**Table of maximum zone-centre phonon frequency without LO shift, volume per atom, band gap and minimum optical phonon frequency for crystals with the half-Heusler structure**

In the table, 9 crystals with the half-Heusler structure are given with their maximum zone-centre phonon frequency without LO shift, volume per atom, band gap and minimum optical phonon frequency, which were obtained from optB88-vdW calculations in SIESTA.

```
crystal  max. phonon at Γ, no LO shift (cm⁻¹)  volume per atom (Å³)  band gap (eV)  min. optical phonon at Γ (cm⁻¹)
NaSrAs                                  178.2                 30.85           1.34                           156.39
YNiBi                                   181.4                 22.66           0.24                           150.10
ScRhSe                                  216.3                 19.17           0.00                           158.48
NaSrSb                                  146.6                 36.54           1.63                           129.06
IrMoSi                                  274.0                 16.88           0.00                           238.37
ScRhS                                   242.8                 17.58           0.00                           183.27
RuMoSi                                  307.0                 16.49           0.00                           224.34
NaSrP                                   218.8                 28.88           1.64                           172.63
YPtBi                                   155.6                 25.70           0.00                           114.62
```

Crystals with a higher maximum zone-centre phonon frequency without LO shift tend to have a smaller volume per atom. This does not hold for every pair. NaSrP has a higher maximum zone-centre phonon frequency without LO shift than YNiBi (218.8 cm⁻¹ against 181.4 cm⁻¹), but a larger volume per atom (28.88 Å³ against 22.66 Å³). The mean volume per atom is 32.09 Å³ for the 3 crystals that contain sodium and 19.75 Å³ for all others.